**Refractive index and Debye temperature across crystals that contain niobium**

The table lists refractive index and Debye temperature for 11 crystals that contain niobium, calculated at the PBEsol level with VASP 6.6.1.

| crystal | structure | long-wavelength refractive index | elastic Debye temperature (K) |
|---|---|---|---|
| CsKNb2O6 | P4/mmm | 2.7 | 634 |
| Li2NbBiO6 | R-3 | 2.6 | 525 |
| Cs2NbSbO6 | Fm-3m | 2.4 | 558 |
| YNbO4 | P2_1 | 2.4 | 540 |
| YNbO4 | P2/c | 2.2 | 511 |
| Na2NbSbO6 | R-3 | 2.2 | 542 |
| LiNbO3 | C2/m | 2.1 | 451 |
| CsNbO3 | P4mm | 2.1 | 314 |
| Nb2O5 | C2/m | 2.1 | 326 |
| Ta2NbSbO10 | Pm | 2.0 | 267 |
| Li3NbO4 | I-42m | 1.8 | 460 |

- The Debye temperature ranges from 267 K for Ta2NbSbO10 to 634 K for CsKNb2O6.
- Where the Debye temperature is higher, the refractive index is usually higher too.
- An exception is Li3NbO4: its Debye temperature is higher than that of CsNbO3 (460 K against 314 K), yet its refractive index is lower (1.8 against 2.1).